The table below contains 17 crystals that contain niobium. For each of them it gives the mean nearest-neighbour distance and density, which were calculated with PBEsol using VASP.

| crystal | mean nearest-neighbour distance (Å) | density (g/cm³) |
|---|---|---|
| TiNbAl10 (P312) | 2.7917 | 3.552 |
| Nb5WMo4 (P4/mmm) | 2.7661 | 10.495 |
| Ti2NbAl6 (C222) | 2.7027 | 3.914 |
| Nb6CoCu (Pm-3) | 2.5662 | 8.837 |
| Nb2As3 (C2/m) | 2.5654 | 7.343 |
| Nb3VSe6 (P6_322) | 2.5250 | 6.889 |
| Nb6WP5C2 (P3m1) | 2.4021 | 7.745 |
| Nb2CN (Imma) | 2.1797 | 8.154 |
| Ba2NbBiO6 (I4/m) | 2.1732 | 7.221 |
| TiNb7N8 (Cmmm) | 2.1554 | 8.124 |
| TiTa2Nb2N5 (C2/m) | 2.1429 | 10.742 |
| TaNbN (P1) | 2.1397 | 12.119 |
| TaNb4VN6 (P4/mmm) | 2.1255 | 9.306 |
| TiTaNbN3 (P-6) | 2.0628 | 9.268 |
| NbGaO4 (I-4m2) | 1.9625 | 5.156 |
| HfNbV2O8 (C222) | 1.9527 | 5.732 |
| NbO2 (I4_1/a) | 1.9491 | 6.011 |

Comparing the density with the mean nearest-neighbour distance across the table, no clear pattern appears. Calculations of this kind do not show whether all of these crystals can be made, and some of them exist only on paper.